Computed substitution energy and gap between filled and empty levels of tin-doped crystals that contain oxygen

For 6 tin-doped crystals that contain oxygen, we calculated the substitution energy and gap between filled and empty levels with PBE, using SIESTA. The results are collected in the table.

| crystal | crystal structure | defect | substitution energy (eV) | gap between filled and empty levels (eV) |
|---|---|---|---|---|
| GaInO3 | R32 | Sn-doped, cell of 40 atoms | 0.663 | 0.000 |
| V2MoO8 | – | Sn-doped, sheet, cell of 33 atoms | 6.197 | 0.669 |
| Mg4SiGeO8 | P3m1 | Sn-doped, cell of 28 atoms | 3.779 | 1.358 |
| AlGaGeO5 | Pc | Sn-doped, cell of 32 atoms | 2.517 | 0.000 |
| AlGaIn2O6 | P-6m2 | Sn-doped, cell of 30 atoms | 1.062 | 0.000 |
| Al2O3 | R-3c | Sn-doped, cell of 40 atoms | 7.090 | 0.018 |

If you split the table into the 3 crystals that contain gallium and the rest, the mean gap between filled and empty levels is 0.000 eV for the first group and 0.682 eV for the second. As a tendency, a crystal with a larger gap between filled and empty levels also has a higher substitution energy. One exception is Sn-doped Mg4SiGeO8, whose gap between filled and empty levels of 1.358 eV is larger than the 0.018 eV of Sn-doped Al2O3, whilst its substitution energy, 3.779 eV, is lower than 7.090 eV. The defect energies are for neutral defects, with atoms exchanged with the pure elements.